In the following table I have gathered the outward shift of the neighbours and maximum shift of a host atom of 8 point defects in crystals that contain zirconium, which were obtained from PET-OMAD-S calculations carried out in UPET.

```
crystal   crystal structure                                                               defect  mean outward shift of neighbours (Å)  max. shift of a host atom (Å)
ZrHfWMo3                R3m                                   W-on-Mo antisite, cell of 24 atoms                                  0.00                           0.01
ZrHfC2                 R-3m                                  Hf-on-Zr antisite, cell of 28 atoms                                 −0.01                           0.01
Zr3Au                 Pm-3n                                  Au-on-Zr antisite, cell of 32 atoms                                 −0.01                           0.05
ZrOs              CsCl type                                  Zr-on-Os antisite, cell of 32 atoms                                  0.05                           0.05
ZrTa5C6               P-3m1                           Ta vacancy (site 2 of 3), cell of 35 atoms                                  0.02                           0.08
Zr3TiN4               Pm-3m                                         Zr vacancy, cell of 31 atoms                                  0.04                           0.10
Zr7HfN8                C2/m                           Zr vacancy (site 4 of 4), cell of 31 atoms                                  0.08                           0.11
ZrN                  I4/mmm  Zr vacancy, +3% biaxial strain in the (001) plane, cell of 31 atoms                                  0.09                           0.13
```

- Among the 3 crystals that contain nitrogen, the outward shift of the neighbours averages 0.07 Å, whereas the other crystals average 0.01 Å.
- In most cases, the crystals with a larger maximum shift of a host atom are also the ones whose outward shift of the neighbours is larger, so the two properties tend to rise together.
- One exception can be seen when comparing the Au-on-Zr antisite in Zr3Au with the W-on-Mo antisite in ZrHfWMo3. Although the Au-on-Zr antisite in Zr3Au has the larger maximum shift of a host atom (0.05 Å against 0.01 Å), its outward shift of the neighbours of −0.01 Å is smaller than that of the W-on-Mo antisite in ZrHfWMo3, which is 0.00 Å.